Computed density and formation energy of crystals that contain tellurium

rev-vdW-DF2 calculations with VASP 6.6.1 were performed for 9 crystals that contain tellurium, and the resulting density and formation energy are given in the table.

```
crystal     structure  density (g/cm³)  formation energy (eV/atom)
GePbTeC          P3m1            8.026                        0.34
HgPbSb2Te5       P3m1            7.444                       -0.15
ScGeSbTe4          Cm            5.804                       -0.48
MoTeO6           Amm2            5.455                       -1.34
GeSb4Te6S       P-3m1            6.168                       -0.16
Sb6Te7Se2        C2/m            6.246                       -0.15
TiMo3Te8        P-6m2            7.305                       -0.33
ReWMo2Te8        Pmm2            8.634                       -0.10
ReMoTe4            Cm            8.515                       -0.04
```

The formation energies range from -1.34 eV/atom for MoTeO6 to 0.34 eV/atom for GePbTeC. As a general tendency, crystals whose density is higher also have a higher formation energy. An exception is provided by ReWMo2Te8 and GePbTeC: ReWMo2Te8 has the higher density (8.634 g/cm³ against 8.026 g/cm³), yet its formation energy is lower (-0.10 eV/atom against 0.34 eV/atom).